**Results on net spin moment per atom and density of states near the Fermi level for crystals that contain iron**

For 10 crystals that contain iron, the net spin moment per atom and density of states near the Fermi level have been calculated with PW91, using FLEUR. The results are collected in the table below. All calculations start from structures that had previously been relaxed with PBE.

| crystal | structure | net moment per atom (μB) | DOS within 0.2 eV of the Fermi level (states/eV per atom) |
|---|---|---|---|
| Fe2Co4SiSb | R-3m | 1.20 | 0.60 |
| MnFe3B4 | Pm | 0.69 | 0.61 |
| FePtB | Fmmm | 0.82 | 0.62 |
| Fe2PdPt | I4/mmm | 1.65 | 0.67 |
| FeCoNiPt | Pmmm | 1.40 | 0.69 |
| TiFeH2 | Pmma | 0.28 | 0.71 |
| MnFeNi2 | P4/mmm | 1.87 | 0.76 |
| Fe2Co7Ni | P3m1 | 1.67 | 1.01 |
| FeSe | NiAs type | 1.17 | 1.12 |
| TiFeP | half-Heusler | 0.11 | 1.55 |

The density of states near the Fermi level ranges from 0.60 states/eV per atom for Fe2Co4SiSb to 1.55 states/eV per atom for TiFeP. For these crystals, net spin moment per atom and density of states near the Fermi level appear to vary independently of each other.